# Formation energy, lattice parameter a and band gap of crystals of space group R3 that contain sulfur

What follows is a table of 6 crystals of space group R3 that contain sulfur together with their formation energy, lattice parameter a and band gap, each value calculated with LDA in VASP 6.6.1.

```
crystal    formation energy (eV/atom)  a (Å)  band gap (eV)
Mg5ZnS6                         -1.41  6.836           3.09
Li7TaS6                         -1.33  6.713           1.17
LuAlGa2S6                       -1.13  6.207           1.01
Al3GaS6                         -1.08  6.013           1.81
Al2GaInS6                       -0.93  6.145           1.70
Li2NbOsS6                       -0.78  6.070           0.00
```

Among all entries, Mg5ZnS6 shows the largest lattice parameter a and Al3GaS6 the smallest lattice parameter a, with values of 6.836 Å and 6.013 Å respectively. Comparing the columns shows that a smaller lattice parameter a mostly accompanies a higher formation energy, even if the pattern has exceptions. A counterexample appears with Al2GaInS6 and Al3GaS6: with -0.93 eV/atom against -1.08 eV/atom, Al2GaInS6 has the higher formation energy, and still its lattice parameter a is larger, at 6.145 Å compared with 6.013 Å. If the crystals that contain gallium are taken separately, their 3 values of lattice parameter a average 6.122 Å, whereas the others average 6.540 Å.

The band gaps obtained here with LDA are usually below those found by measurement.